For 12 crystals that contain aluminium, formation energy, bulk modulus and transverse speed of sound were calculated with MACE-MPA-0 in MACE. The table sums up what came out.

| crystal | formation energy (eV/atom) | bulk modulus (GPa) | transverse speed of sound (km/s) |
|---|---|---|---|
| Al4InSbAs4 (Imm2) | -0.35 | 65.8 | 2.60 |
| MgAl10In (C2/m) | 0.05 | 71.9 | 2.58 |
| Al3B3AsP5 (Pmm2) | -0.21 | 79.4 | 3.73 |
| Al5As4P (Imm2) | -0.51 | 87.2 | 3.31 |
| Ti2Al3Ni (Pmm2) | -0.42 | 130.6 | 3.90 |
| AlNiCu (Imma) | -0.17 | 138.9 | 2.83 |
| Zn2AlPN4 (I-4) | -0.70 | 158.1 | 4.21 |
| TaAl4W (Imma) | -0.11 | 159.0 | 2.51 |
| AlGaIn2O6 (Pm) | -2.14 | 167.5 | 3.51 |
| Al2GaN3 (Cmc2_1) | -1.15 | 174.4 | 5.07 |
| Al5CoRu4 (P4/mmm) | -0.65 | 189.1 | 3.97 |
| ScAlO3 (P4/mbm) | -3.20 | 204.3 | 5.32 |

The highest formation energy in the table belongs to MgAl10In, at 0.05 eV/atom, and the lowest to ScAlO3, at -3.20 eV/atom. Sorting by transverse speed of sound mostly sorts by formation energy in reverse: crystals with a higher transverse speed of sound generally show a lower formation energy. The trend breaks for Al5CoRu4 and AlGaIn2O6. With 3.97 km/s against 3.51 km/s, the transverse speed of sound of Al5CoRu4 is higher, while its formation energy of -0.65 eV/atom is higher than the -2.14 eV/atom of AlGaIn2O6.